# Sheets that contain bromine: minimum direct gap and ionisation energy

For each of 7 sheets that contain bromine, the table gives the minimum direct gap and ionisation energy as calculated with PBE0@PBE in GPAW 26.7.0. Before the calculations, the structures were relaxed using PBE+D3(BJ).

```
crystal             form  minimum direct gap (eV)  ionisation energy (eV)
Sn2BrN          2 layers                      1.5                   5.817
GaSBr           2 layers                      3.1                   7.351
AuBr            2 layers                      3.3                   6.226
AgSbBr4         2 layers                      3.4                   7.447
BiSbBr6     single layer                      4.1                   7.650
Mg2SnBr6        2 layers                      4.5                   7.093
LiBiBr2Cl2      2 layers                      4.7                   7.761
```

Values of ionisation energy range from 5.817 eV for Sn2BrN to 7.761 eV for LiBiBr2Cl2. On the whole, the ionisation energy rises with the minimum direct gap. Compare Mg2SnBr6 with AgSbBr4: the minimum direct gap is 4.5 eV against 3.4 eV, so larger for Mg2SnBr6, while the ionisation energy of Mg2SnBr6 is lower, 7.093 eV against 7.447 eV.